### Crystals that contain niobium: calculated maximum zone-centre phonon frequency without LO shift and longitudinal speed of sound

The table lists 16 crystals that contain niobium with their maximum zone-centre phonon frequency without LO shift and longitudinal speed of sound, calculated with PET-OMAD-S in UPET.

| crystal | max. phonon at Γ, no LO shift (cm⁻¹) | longitudinal speed of sound (km/s) |
|---|---|---|
| NbSiC2 (P6_3mc) | 717.47 | 7.7 |
| Ti2TaNbN4 (R3m) | 615.26 | 7.3 |
| TaNb2VC4 (I-4m2) | 682.62 | 7.3 |
| HfNb5C3N3 (Cm) | 678.94 | 7.2 |
| TaNb2CN2 (P-6m2) | 658.33 | 7.1 |
| Nb4CN2 (I4/mmm) | 696.00 | 7.1 |
| TaNbN2 (Pmm2) | 568.72 | 7.0 |
| NbSi3Ge2C2 (Cm) | 937.18 | 6.8 |
| ZrHf2Nb2N5 (R3m) | 559.85 | 6.5 |
| NbWSi2Ge2 (Cm) | 332.71 | 6.2 |
| HfNb3C4 (P-43m) | 704.50 | 6.0 |
| TiNbSiGe (Pmmm) | 375.52 | 5.8 |
| NbIr6Mo (P-6m2) | 242.23 | 5.5 |
| Nb5Sn3 (I4/mcm) | 284.70 | 5.4 |
| TiNbGe2 (Cmmm) | 295.10 | 5.1 |
| NbCu3Te4 (P-43m) | 256.13 | 3.0 |

Crystals with a higher longitudinal speed of sound mostly have a higher maximum zone-centre phonon frequency without LO shift as well. The tendency does not hold for Ti2TaNbN4 and NbSi3Ge2C2. Although Ti2TaNbN4 has the higher longitudinal speed of sound, 7.3 km/s compared with 6.8 km/s, its maximum zone-centre phonon frequency without LO shift of 615.26 cm⁻¹ is lower than the 937.18 cm⁻¹ of NbSi3Ge2C2. Another exception is TaNb2CN2 compared with HfNb3C4. Although TaNb2CN2 has the higher longitudinal speed of sound, 7.1 km/s against 6.0 km/s for HfNb3C4, it has a lower maximum zone-centre phonon frequency without LO shift: 658.33 cm⁻¹ against 704.50 cm⁻¹. The highest longitudinal speed of sound belongs to NbSiC2, at 7.7 km/s. The lowest belongs to NbCu3Te4, at 3.0 km/s. The 7 crystals that contain carbon have a mean longitudinal speed of sound of 7.0 km/s, the others one of 5.8 km/s.